# Calculated minimum direct gap and elastic constant C44 of crystals that contain selenium

For 6 crystals that contain selenium I computed minimum direct gap and elastic constant C44 at the r2SCAN+D3(BJ) level in VASP. The table gives the values.

<table>
<tr><th>crystal</th><th>structure</th><th>minimum direct gap (eV)</th><th>C44 (GPa)</th></tr>
<tr><td>SeCO</td><td>R3m</td><td>4.4</td><td>2.88</td></tr>
<tr><td>SnSeS</td><td>P-3m1</td><td>1.3</td><td>9.34</td></tr>
<tr><td>HSe</td><td>P4_12_12</td><td>3.0</td><td>9.64</td></tr>
<tr><td>SrSe</td><td>rock salt</td><td>3.2</td><td>22.98</td></tr>
<tr><td>Cd2SeS</td><td>P-4m2</td><td>1.3</td><td>23.15</td></tr>
<tr><td>RuSe2</td><td>Pa-3</td><td>0.8</td><td>86.93</td></tr>
</table>

Of all the crystals, SeCO has the largest minimum direct gap, at 4.4 eV, and RuSe2 has the smallest, at 0.8 eV. Crystals with a higher elastic constant C44 mostly have a smaller minimum direct gap. This does not hold for SrSe and SnSeS. Although SrSe has the higher elastic constant C44 (22.98 GPa against 9.34 GPa), its minimum direct gap of 3.2 eV is larger than that of SnSeS, 1.3 eV. I obtain almost equal elastic constants C44 for SrSe and Cd2SeS, 22.98 GPa and 23.15 GPa, yet a minimum direct gap of 3.2 eV for SrSe and 1.3 eV for Cd2SeS.